Using CP2K 2026.2 at the optB88-vdW level, the formation energy and density of states near the Fermi level were obtained for 14 crystals that contain zirconium. They are listed below.

\begin{tabular}{lrr}
\hline
crystal & formation energy (eV/atom) & DOS within 0.2 eV of the Fermi level (states/eV per atom) \\
\hline
ZrTiSi2 (Pmmn) & -0.491 & 0.433 \\
ZrV2N3 (P-3m1) & -1.415 & 0.753 \\
ZrAl3 (I4/mmm) & -0.506 & 0.264 \\
ZrTa2N3 (P-3m1) & -1.483 & 0.373 \\
Zr5Se4 (I4/m) & -1.178 & 0.654 \\
ZrW2N3 (P-3m1) & -0.720 & 0.456 \\
ZrHfSi2Ge2 (C2) & -0.409 & 0.336 \\
ZrMoC (I4\_1md) & -0.368 & 0.594 \\
Zr2HfCN2 (P3m1) & -1.738 & 0.290 \\
Zr2NbCN2 (P3m1) & -1.497 & 0.335 \\
Zr2TiN3 (P-3m1) & -1.941 & 0.361 \\
ZrMoS4 (Cm) & -1.245 & 0.624 \\
Zr2MoN3 (P-3m1) & -1.417 & 0.532 \\
Zr2NbMoC4 (R3m) & -0.671 & 0.352 \\
\hline
\end{tabular}

No consistent trend connects the formation energy with the density of states near the Fermi level in the table. The formation energy ranges from -1.941 eV/atom for Zr2TiN3 to -0.368 eV/atom for ZrMoC. The formation energy hardly differs between ZrV2N3 and Zr2MoN3 (-1.415 eV/atom, -1.417 eV/atom), while the density of states near the Fermi level does: 0.753 states/eV per atom against 0.532 states/eV per atom.